**The change in volume per atom and distance to the site's neighbours of point defects in crystals that contain aluminium**

We calculated the change in volume per atom and distance to the site's neighbours of 8 point defects in crystals that contain aluminium. The calculations used PW91 and were run in SIESTA.

```
crystal	crystal structure	defect	change in volume (%)	mean distance to neighbours (Å)
AlIn5Sb6	Cm	20% Cd	-0.8	2.846
AlBP2	P-4m2	Si-doped, cell of 32 atoms	0.2	2.094
AlGaSbAs	R3m	Se-doped, +2% biaxial strain in the (0001) plane, cell of 28 atoms	0.6	2.682
GaAlP2	Pmn2_1	12.5% Cd, +1.5% biaxial strain in the (001) plane	0.8	2.534
Al2CuIr	Pmmm	12.5% Si, −3% biaxial strain in the (100) plane	1.3	2.771
Ti3Al2Ni3	Pm	16.7% Cu	1.5	2.814
Al4Ni3	R-3m	8.33% Au	2.5	2.706
AlIn2As3	P3m1	Sn-doped, cell of 24 atoms	3.1	2.761
```

Of all crystals in the table, AlIn5Sb6 with 20% Cd has the largest distance to the site's neighbours and Si-doped AlBP2 the smallest. The data give no clear trend between the distance to the site's neighbours and the change in volume per atom.